For 14 crystals of space group R-3m that contain oxygen, we calculated the effective hole mass and effective electron mass with PBEsol, using VASP, and the results are collected in the table below.

| crystal | hole mass (mₑ) | electron mass (mₑ) |
|---|---|---|
| LiAg7O4 | 0.44 | 1.56 |
| Zr2Hf3O10 | 0.71 | 0.91 |
| KYO2 | 1.03 | 0.68 |
| SrZn3O4 | 0.98 | 0.22 |
| Sc3AlCd2O8 | 0.87 | 0.33 |
| LiAlO2 | 1.72 | 0.52 |
| Mg2AlGa3O8 | 1.41 | 0.30 |
| NaCrO2 | 3.92 | 1.42 |
| HfSiO4 | 0.92 | 0.84 |
| ZnNi3O4 | 1.43 | 1.16 |
| HfTiO4 | 0.63 | 0.95 |
| KBiO2 | 2.08 | 0.34 |
| SrZnO2 | 1.32 | 0.51 |
| Ca4ZnO5 | 0.92 | 0.55 |

No clear connection between the effective hole mass and the effective electron mass emerges from these values. The effective electron mass ranges from 0.22 mₑ for SrZn3O4 up to 1.56 mₑ for LiAg7O4. With an almost equal effective hole mass, 1.41 mₑ for Mg2AlGa3O8 and 1.43 mₑ for ZnNi3O4, the two crystals still differ clearly in their effective electron mass: 0.30 mₑ against 1.16 mₑ. The mean effective electron mass is 0.38 mₑ among the 3 crystals that contain aluminium and 0.83 mₑ among the rest.